## Volume per atom and bulk modulus across a set of crystals of space group Cm

What follows is a table of 16 crystals of space group Cm together with their volume per atom and bulk modulus. The values are not measured but calculated, using SevenNet-l3i5+D3(BJ) as implemented in SevenNet 0.13.0.

| crystal | volume per atom (Å³) | bulk modulus (GPa) |
|---|---|---|
| Ga6SeS5 | 22.052 | 39 |
| Sb6Te6Se2S | 28.913 | 46 |
| AlGa4InN6 | 11.927 | 173 |
| Bi2Sb2Te5Se | 31.779 | 37 |
| Mo4Te3SeS4 | 20.015 | 49 |
| AlIn4As4P | 26.695 | 57 |
| Ga3In3Se4S2 | 25.960 | 29 |
| La4Lu2ScAlO12 | 14.091 | 135 |
| Ga3In5Te3Se5 | 30.066 | 25 |
| BiSb3Te4S2 | 28.898 | 38 |
| AlGa2In3Se4S2 | 25.975 | 28 |
| Al4SbAs3 | 24.579 | 63 |
| GaIn5As6 | 27.623 | 56 |
| Al3InO6 | 10.665 | 164 |
| Sc3AlInN5 | 10.987 | 209 |
| AlInS3 | 20.655 | 62 |

The bulk modulus broadly moves against the volume per atom, so that crystals whose volume per atom is larger tend to have a bulk modulus that is lower. A departure from this tendency is seen for Sb6Te6Se2S and Ga3In3Se4S2. Of the two, Sb6Te6Se2S has the larger volume per atom, 28.913 Å³ compared with 25.960 Å³, whereas its bulk modulus, 46 GPa, is higher than the 29 GPa of Ga3In3Se4S2. The comparison of AlIn4As4P with Ga6SeS5 also runs against the trend. With a volume per atom of 26.695 Å³, AlIn4As4P exceeds the 22.052 Å³ of Ga6SeS5 and thus has the larger volume per atom, but its bulk modulus (57 GPa) is higher than the value of 39 GPa obtained for Ga6SeS5. Of the crystals listed, Sc3AlInN5 has the highest bulk modulus, 209 GPa, and Ga3In5Te3Se5 the lowest, at 25 GPa. The 8 crystals that contain aluminium have a mean bulk modulus of 111 GPa, whereas the others average 40 GPa.